Computed band gap, ionisation energy and electron affinity in films with (001) faces that contain oxygen

Here I collect 15 films with (001) faces that contain oxygen together with their band gap, ionisation energy and electron affinity. All values come from my own PBE calculations in VASP 6.6.1. These values rest on structures that had already been relaxed, using PBEsol rather than the present method.

| crystal | crystal structure | film | band gap (eV) | ionisation energy (eV) | electron affinity (eV) |
|---|---|---|---|---|---|
| Mg5Zn2O7(001) | C2/m | 13.2 Å | 2.00 | 4.46 | 2.5 |
| SiO2(001) | rutile | 8.0 Å | 2.55 | 6.74 | 4.2 |
| SnO2(001) | Pbcn | 10.5 Å | 0.65 | 7.27 | 6.6 |
| SnSO(001) | P2_13 | 11.5 Å | 1.06 | 6.20 | 5.1 |
| LuVO4(001) | I4_1/a | 8.2 Å | 2.55 | 7.36 | 4.8 |
| ZrO2(001) | P2_1/c | 7.8 Å | 3.91 | 7.11 | 3.2 |
| ZrGeO4(001) | I4_1/a | 5.3 Å | 3.73 | 7.36 | 3.6 |
| Mg2Cd3O5(001) | – | 12 Å, Mg at the surface | 0.60 | 4.93 | 4.3 |
| ScNbO4(001) | P2/c | 5.1 Å | 2.86 | 6.86 | 4.0 |
| LiAlO2(001) | P4_12_12 | 9.4 Å | 3.87 | 6.31 | 2.4 |
| ZrHfO4(001) | P2_1/c | 10.7 Å | 3.60 | 6.54 | 2.9 |
| Sc2SnO5(001) | – | 10 Å, O at the surface | 3.32 | 5.36 | 2.0 |
| MoPbO4(001) | I4_1/a | 12.0 Å | 2.53 | 6.96 | 4.4 |
| HfO2(001) | I4_1/amd | 5.2 Å | 3.83 | 5.86 | 2.0 |
| MgTi2O5(001) | Cmcm | 10.0 Å | 2.26 | 6.09 | 3.8 |

As a rough rule, the larger the band gap, the smaller the electron affinity, with some exceptions. I would point to ScNbO4(001) and Mg5Zn2O7(001) as a case that goes against this. Although ScNbO4(001) has the larger band gap (2.86 eV, compared with 2.00 eV), its electron affinity (4.0 eV) is larger than that of Mg5Zn2O7(001) (2.5 eV).